# Ionisation energy, electron affinity and band gap computed for films with (110) faces

Calculated ionisation energy, electron affinity and band gap of 18 films with (110) faces (PBEsol, VASP 6.6.1). All calculations used structures relaxed earlier with PBE.

<table>
<tr><th>crystal</th><th>crystal structure</th><th>film</th><th>ionisation energy (eV)</th><th>electron affinity (eV)</th><th>band gap (eV)</th></tr>
<tr><td>InN(110)</td><td>zinc blende</td><td>10.7 Å</td><td>5.26</td><td>4.87</td><td>0.392</td></tr>
<tr><td>YN(110)</td><td>rock salt</td><td>10.4 Å</td><td>2.96</td><td>2.42</td><td>0.541</td></tr>
<tr><td>Sn4PbTe5(110)</td><td>I4/mmm</td><td>12.9 Å</td><td>4.26</td><td>3.69</td><td>0.569</td></tr>
<tr><td>GaAs(110)</td><td>zinc blende</td><td>18.3 Å</td><td>4.91</td><td>4.33</td><td>0.576</td></tr>
<tr><td>Na2LiGaAs2(110)</td><td>Cmce</td><td>13.9 Å</td><td>4.16</td><td>3.48</td><td>0.677</td></tr>
<tr><td>Li3Sb(110)</td><td>Fm-3m</td><td>18.5 Å</td><td>3.94</td><td>3.06</td><td>0.881</td></tr>
<tr><td>Si(110)</td><td>diamond</td><td>7.7 Å, H-capped</td><td>4.75</td><td>3.62</td><td>1.124</td></tr>
<tr><td>SiGe(110)</td><td>zinc blende</td><td>7.9 Å, H-capped</td><td>4.58</td><td>3.41</td><td>1.168</td></tr>
<tr><td>ZnTe(110)</td><td>zinc blende</td><td>19.7 Å</td><td>5.18</td><td>3.85</td><td>1.335</td></tr>
<tr><td>AlP(110)</td><td>zinc blende</td><td>7.8 Å</td><td>5.77</td><td>4.42</td><td>1.346</td></tr>
<tr><td>CsAu(110)</td><td>CsCl type</td><td>9.3 Å</td><td>3.96</td><td>2.56</td><td>1.400</td></tr>
<tr><td>SiC(110)</td><td>zinc blende</td><td>20.1 Å, H-capped</td><td>5.03</td><td>3.60</td><td>1.423</td></tr>
<tr><td>Cd2As2O7(110)</td><td>C2/m</td><td>16.7 Å</td><td>7.29</td><td>5.67</td><td>1.625</td></tr>
<tr><td>NbNO(110)</td><td>I4_1md</td><td>7.0 Å</td><td>6.36</td><td>4.54</td><td>1.818</td></tr>
<tr><td>AlAs(110)</td><td>zinc blende</td><td>4.1 Å</td><td>5.67</td><td>3.77</td><td>1.906</td></tr>
<tr><td>CdF2(110)</td><td>fluorite</td><td>9.7 Å</td><td>7.36</td><td>4.77</td><td>2.590</td></tr>
<tr><td>CaHF(110)</td><td>half-Heusler</td><td>5.8 Å</td><td>4.62</td><td>0.87</td><td>3.754</td></tr>
<tr><td>AlHO2(110)</td><td>Pnma</td><td>4.1 Å</td><td>6.63</td><td>2.71</td><td>3.923</td></tr>
</table>

On the whole, the ionisation energy is higher where the electron affinity is larger. The trend does not hold for GaAs(110) and AlHO2(110). GaAs(110) has the larger electron affinity, 4.33 eV against 2.71 eV, but its ionisation energy is lower, 4.91 eV against 6.63 eV. Cd2As2O7(110) has the largest electron affinity (5.67 eV), CaHF(110) the smallest electron affinity (0.87 eV).